# A survey of mean nearest-neighbour distance, elastic constant C12 and elastic constant C13 in crystals of space group I-4

The 12 crystals of space group I-4 in the table below are compared by their mean nearest-neighbour distance, elastic constant C12 and elastic constant C13. Every entry is a calculated value, obtained with PET-OMat-S+D3(BJ) as implemented in UPET.

\begin{tabular}{lrrr}
\hline
crystal & mean nearest-neighbour distance (Å) & C12 (GPa) & C13 (GPa) \\
\hline
InPS4 & 2.127 & 7.51 & 23.05 \\
LiGeBSe4 & 2.178 & 12.04 & 33.74 \\
Hg5Te4Se & 2.762 & 29.72 & 34.87 \\
ZnAlGaSe4 & 2.419 & 30.45 & 33.53 \\
Ga5Sb4As & 2.563 & 32.01 & 39.45 \\
Cu2SnPbSe4 & 2.503 & 42.62 & 43.20 \\
MgCdPb2P4 & 2.550 & 45.55 & 44.95 \\
Ga4InAsP4 & 2.387 & 46.17 & 56.42 \\
MgCdSn2P4 & 2.522 & 48.80 & 49.62 \\
TiCu2PbSe4 & 2.472 & 52.25 & 51.83 \\
MgCdGe2P4 & 2.381 & 55.05 & 56.26 \\
YAlGa2N4 & 1.970 & 126.85 & 134.55 \\
\hline
\end{tabular}

As a rule, though not without exceptions, the elastic constant C13 rises with the elastic constant C12. The trend fails for TiCu2PbSe4 against Ga4InAsP4: TiCu2PbSe4 leads in elastic constant C12 (52.25 GPa against 46.17 GPa), but its elastic constant C13 is lower (51.83 GPa against 56.42 GPa). Replacing one element by its heavier neighbours in the same group lowers the elastic constant C12 each time: MgCdGe2P4 55.05 GPa, MgCdSn2P4 48.80 GPa, MgCdPb2P4 45.55 GPa.